# Density and mean nearest-neighbour distance of crystals of space group P4/mmm

Calculations with MACE-MPA-0 in MACE 0.3.16 supply the density and mean nearest-neighbour distance of 7 crystals of space group P4/mmm, which the following table sets side by side. The formula alone fixes the mean atomic mass, so this column is not a computed result.

```
crystal,mean atomic mass (u),density (g/cm³),mean nearest-neighbour distance (Å)
VIr,121.58,14.6,2.6730
Sr2TeS,83.72,4.2,3.2117
Sr3Hf2SnO9,58.84,6.9,2.2294
V3Cr5,51.60,6.9,2.4975
SrZrSO2,48.58,4.5,2.3661
CaZr2SnO6,43.72,5.0,2.2512
Ti2SiPbO6,42.70,5.9,2.1237
```

Where the mean nearest-neighbour distance is larger, the mean atomic mass tends to be higher too. The trend does not hold for SrZrSO2 and Sr3Hf2SnO9. The mean nearest-neighbour distance of SrZrSO2 (2.3661 Å) exceeds that of Sr3Hf2SnO9 (2.2294 Å), while the mean atomic mass of SrZrSO2 (48.58 u) is lower than the 58.84 u of Sr3Hf2SnO9. The largest mean nearest-neighbour distance belongs to Sr2TeS (3.2117 Å) and the smallest to Ti2SiPbO6 (2.1237 Å).